**Progress table: net spin moment per atom, volume per atom and formation energy of crystals of space group C2/m**

The table below lists the net spin moment per atom, volume per atom and formation energy I have calculated so far for 14 crystals of space group C2/m, using PBE in VASP.

```
crystal       net moment per atom (μB)  volume per atom (Å³)  formation energy (eV/atom)
SrMnCu9P4                          0.0                  14.4                       -0.24
Ca3NiPd6P4                         0.0                  16.8                       -0.79
Sr11Co2Si10                        0.0                  26.5                       -0.34
Ni4Au2Si7                          0.0                  14.1                       -0.34
NiW2P3                             0.0                  14.2                       -0.42
Ni4Au2Ge7                          0.0                  16.1                       -0.18
La11Co4Ge6                         0.1                  26.4                       -0.59
Fe11Mo6C5                          0.3                  10.6                       -0.02
La2Mn13Fe4B2                       0.3                  13.2                        0.05
Li2Mn3SbO8                         0.3                  11.2                       -1.75
ZnNi2Pt3                           0.3                  13.8                       -0.24
NbV2FeO8                           0.4                  10.6                       -2.18
Ni3Pd2                             0.5                  12.8                        0.04
Na2VFeO4                           0.6                  10.7                       -1.75
```

On the whole, a smaller volume per atom is mostly found in the crystals whose net spin moment per atom is larger. The trend fails for La11Co4Ge6 and Ni4Au2Si7. La11Co4Ge6 leads in net spin moment per atom, 0.1 μB to 0.0 μB, and yet its volume per atom of 26.4 Å³ is larger than the 14.1 Å³ of Ni4Au2Si7. I split the table: the mean volume per atom is 10.8 Å³ for the 3 crystals that contain oxygen and 16.3 Å³ for the remaining ones.